## Crystals that contain aluminium: calculated band gap and effective hole mass

The following table reports calculated band gap and effective hole mass for 8 crystals that contain aluminium, obtained with PBE in GPAW. The geometries underlying these results were relaxed with PBEsol in a preceding step. Unlike the other columns, the mean atomic mass does not result from the calculations and is obtained from the formula alone. With PBE, calculated band gaps usually fall below the measured ones.

| crystal | structure | band gap (eV) | mean atomic mass (u) | hole mass (mₑ) |
|---|---|---|---|---|
| Al4GeO8 | C2/m | 3.97 | 24 | 4.8 |
| Al2Ga3InP6 | Cm | 1.56 | 47 | 0.3 |
| AlGaInP3 | Imm2 | 1.54 | 51 | 0.2 |
| Al3AsP2 | C222_1 | 1.50 | 36 | 0.3 |
| Al2GaIn3N6 | Cm | 1.01 | 46 | 0.4 |
| ScAl2InSb4 | Pmm2 | 0.72 | 88 | 0.3 |
| Al3Ga4InAs8 | R3m | 0.63 | 67 | 0.1 |
| AlGa2In2As5 | P1 | 0.46 | 77 | 0.1 |

A larger band gap is, for most of the crystals, accompanied by a lower mean atomic mass. Comparing Al2Ga3InP6 and Al3AsP2 shows a deviation from this behaviour, since Al2Ga3InP6 combines a larger band gap (1.56 eV against 1.50 eV) with a mean atomic mass that is higher (47 u against 36 u).